Below are the elastic constant C33, maximum zone-centre phonon frequency without LO shift and elastic constant C44 of 17 crystals of space group R3m. Each value comes from a PET-MAD-S 1.6 calculation carried out in UPET 0.3.1.

| crystal | C33 (GPa) | max. phonon at Γ, no LO shift (cm⁻¹) | C44 (GPa) |
|---|---|---|---|
| TaSi8SnC10 | 479.4 | 919.9 | 114.0 |
| TiSi4C5 | 463.7 | 891.0 | 95.2 |
| Al3Cu3Ag | 173.8 | 333.9 | 45.0 |
| Si2Ge3Sn2C | 159.4 | 734.6 | 35.4 |
| Al3Ga2SbAs4 | 131.2 | 381.3 | 34.5 |
| Al2TeC | 132.6 | 708.8 | 33.8 |
| Al3Ga4Sb3As4 | 122.1 | 366.4 | 30.8 |
| Al3In2P4N | 184.7 | 707.4 | 30.8 |
| AgAuSn | 136.2 | 144.2 | 28.7 |
| Zr2Si3C5 | 346.5 | 841.0 | 24.6 |
| Ti5W3C4 | 356.4 | 664.5 | 24.3 |
| In5As4P | 103.8 | 311.7 | 21.4 |
| Cu2PBr | 124.5 | 373.9 | 19.1 |
| MgPbAsP | 84.4 | 315.6 | 18.3 |
| VAlGe2 | 109.0 | 322.6 | 13.0 |
| Hg2AsF | 33.4 | 212.5 | 6.6 |
| Hg2AsI | 40.0 | 198.4 | 2.9 |

On the whole, the elastic constant C33 is higher where the maximum zone-centre phonon frequency without LO shift is higher, although the rule is not strict. VAlGe2 and AgAuSn provide a counterexample. The maximum zone-centre phonon frequency without LO shift of VAlGe2 is higher (322.6 cm⁻¹ against 144.2 cm⁻¹), but the elastic constant C33 of VAlGe2 is lower (109.0 GPa against 136.2 GPa). Another counterexample follows from comparing Si2Ge3Sn2C with Ti5W3C4. Although the maximum zone-centre phonon frequency without LO shift of Si2Ge3Sn2C is higher (734.6 cm⁻¹ against 664.5 cm⁻¹), the elastic constant C33 of Si2Ge3Sn2C is lower, with 159.4 GPa compared with 356.4 GPa for Ti5W3C4. The maximum zone-centre phonon frequency without LO shift ranges from 144.2 cm⁻¹ for AgAuSn up to 919.9 cm⁻¹ for TaSi8SnC10.